The following 19 point defects in crystals that contain platinum are shown with distance to the site's neighbours and change in volume per atom. The calculations used SevenNet-0 and were run in SevenNet 0.13.0.

| crystal | crystal structure | defect | mean distance to neighbours (Å) | change in volume (%) |
|---|---|---|---|---|
| VPt3 | I4/mmm | Ni-doped, cell of 32 atoms | 2.708 | -1.1 |
| Fe4CoNi2Pt | P4/mmm | Ga-doped, cell of 32 atoms | 2.662 | 0.7 |
| MgPt5P | P4/mmm | As-doped, cell of 28 atoms | 2.519 | 1.3 |
| ZnPt5P | P4/mmm | S-doped, cell of 28 atoms | 2.499 | 0.2 |
| BaPtP | P2_13 | 12.5% K | 3.711 | -0.6 |
| CaPt2 | cubic Laves | 6.25% Au | 2.767 | 0.8 |
| TaPt3 | Pmmn | 16.7% Zn | 2.827 | -0.7 |
| PtGe2 | Pnnm | Bi-doped, cell of 24 atoms | 2.829 | 2.9 |
| Al3NiPtRh | P4mm | 8.33% Fe | 2.801 | 0.5 |
| CoNiPt | P3m1 | Ir-doped, cell of 27 atoms | 2.639 | -0.5 |
| Al6NiAg2Pt | Cm | 5.56% Si | 2.994 | 0.5 |
| CoNiPt2Si4 | Pm | Pd-doped, cell of 32 atoms | 2.639 | 1.2 |
| Pt2SiGe | Pmma | As-doped, cell of 32 atoms | 2.661 | 0.3 |
| LaPt2Si2 | P4/nmm | 25% Pd | 2.522 | 0.0 |
| MnPt3 | Cu3Au type | Ag-doped, cell of 32 atoms | 2.828 | 0.7 |
| LuPtBi | half-Heusler | 25% Ni | 2.819 | -2.7 |
| Pt2Sn3 | P6_3/mmc | 16.7% Bi | 3.002 | 2.5 |
| Pt4Si3Ge | Pm | As-doped, cell of 32 atoms | 2.707 | 1.3 |
| TiPt3 | P6_3/mmc | Hf-doped, cell of 32 atoms | 2.829 | 0.9 |

The change in volume per atom is largest for Bi-doped PtGe2 (2.9 %) and smallest for LuPtBi with 25% Ni (-2.7 %). The change in volume per atom and the distance to the site's neighbours show no clear relation here. Crystals that contain germanium, 3 of them, have a mean change in volume per atom of 1.5 %. The remaining ones have a mean of 0.2 %.